Calculated density and elastic constant C33 of crystals of three elements

The table lists the density and elastic constant C33 of 8 crystals of three elements. All values were calculated with PBEsol in the unnamed code.

<table>
<tr><th>crystal</th><th>density (g/cm³)</th><th>C33 (GPa)</th></tr>
<tr><td>ScBiO4 (I-4)</td><td>3.298</td><td>16.46</td></tr>
<tr><td>Y3Mg2Sn (P-3m1)</td><td>4.661</td><td>121.39</td></tr>
<tr><td>ZnNiPb2 (P-3m1)</td><td>10.820</td><td>121.94</td></tr>
<tr><td>ScInO3 (R-3)</td><td>5.691</td><td>233.83</td></tr>
<tr><td>NbAl2Ru3 (P4/mmm)</td><td>8.880</td><td>392.21</td></tr>
<tr><td>TaVW2 (P4/mmm)</td><td>16.142</td><td>399.30</td></tr>
<tr><td>SrPt6B2 (P6/mmm)</td><td>14.347</td><td>407.48</td></tr>
<tr><td>HfTa3C4 (I4/mmm)</td><td>14.253</td><td>715.88</td></tr>
</table>

A higher density usually goes with a higher elastic constant C33 in this table. The trend fails for TaVW2 against HfTa3C4. Density: 16.142 g/cm³ and 14.253 g/cm³. Elastic constant C33: 399.30 GPa and 715.88 GPa. The elastic constant C33 of TaVW2 is lower despite the higher density. Top of the range in density: TaVW2, 16.142 g/cm³. Bottom: ScBiO4, 3.298 g/cm³.